The 9 crystals that contain barium in the table are listed with their transverse speed of sound, volume per atom and static permittivity. These were obtained from calculations with PBE in Quantum ESPRESSO.

| crystal | transverse speed of sound (km/s) | volume per atom (Å³) | static relative permittivity |
|---|---|---|---|
| BaSe (rock salt) | 2.088 | 37.023 | 14 |
| Cs8BaPbBr12 (R-3) | 1.135 | 46.577 | 9 |
| BaSrCl2F2 (Imma) | 2.099 | 22.424 | 12 |
| BaSr3F8 (Pm-3m) | 2.590 | 17.688 | 8 |
| BaBr2 (fluorite) | 1.474 | 39.174 | 9 |
| BaI2 (fluorite) | 1.226 | 48.586 | 9 |
| BaS (rock salt) | 2.410 | 33.360 | 15 |
| BaSrF4 (P4/mmm) | 2.449 | 18.621 | 9 |
| BaTe (rock salt) | 1.821 | 44.184 | 13 |

In most cases, a crystal whose transverse speed of sound is higher has a smaller volume per atom. Compare BaI2 with Cs8BaPbBr12: the transverse speed of sound is 1.226 km/s and 1.135 km/s, so BaI2 has the higher transverse speed of sound. The volume per atom of BaI2 (48.586 Å³) is nevertheless larger than that of Cs8BaPbBr12 (46.577 Å³). Averaged over the 3 crystals that contain fluorine, the transverse speed of sound is 2.379 km/s. Averaged over the others, it is 1.692 km/s.